Listed here are 8 crystals of three elements together with their net spin moment per atom, density of states near the Fermi level and degree of spin polarisation near the Fermi level, which were computed with AM05 using Quantum ESPRESSO. The calculations start from structures that had already been relaxed with r2SCAN. The mean atomic mass listed in the table is not a result of the calculations but follows directly from the chemical formula.

| crystal | structure | mean atomic mass (u) | net moment per atom (μB) | DOS within 0.2 eV of the Fermi level (states/eV per atom) | degree of spin polarisation (%) |
|---|---|---|---|---|---|
| FeNi2Pd | R3m | 69.9 | 1.09 | 1.27 | 70.88 |
| Fe3Co2Ni | P-3m1 | 57.3 | 2.11 | 1.21 | 74.50 |
| Fe3Co2Pt | P-3m1 | 80.1 | 2.15 | 1.17 | 73.41 |
| MnFeBi | P-62m | 106.6 | 1.99 | 0.97 | 53.80 |
| RbCuCl3 | P6_3/mmc | 51.1 | 0.19 | 0.81 | 69.93 |
| MnFeP | P-62m | 47.3 | 1.40 | 0.68 | 73.40 |
| MnFeSb | P-62m | 77.5 | 1.63 | 0.66 | 2.22 |
| MnFeAs | P-62m | 61.9 | 1.48 | 0.60 | 38.02 |

The density of states near the Fermi level and the degree of spin polarisation near the Fermi level tend to rise together: where the density of states near the Fermi level is higher, the degree of spin polarisation near the Fermi level is mostly higher too. The tendency does not hold for every pair. FeNi2Pd has the higher density of states near the Fermi level (1.27 states/eV per atom against 1.17 states/eV per atom for Fe3Co2Pt), yet its degree of spin polarisation near the Fermi level of 70.88 % is lower than that of Fe3Co2Pt, at 73.41 %. A further exception concerns MnFeBi and MnFeP: MnFeBi has the higher density of states near the Fermi level of the two, 0.97 states/eV per atom against 0.68 states/eV per atom, yet its degree of spin polarisation near the Fermi level is lower than that of MnFeP, with 53.80 % compared with 73.40 %. The degree of spin polarisation near the Fermi level is highest for Fe3Co2Ni, at 74.50 %, and lowest for MnFeSb, at 2.22 %. The series MnFeP 73.40 %, MnFeAs 38.02 %, MnFeSb 2.22 %, MnFeBi 53.80 % shows no steady trend in the degree of spin polarisation near the Fermi level down the group.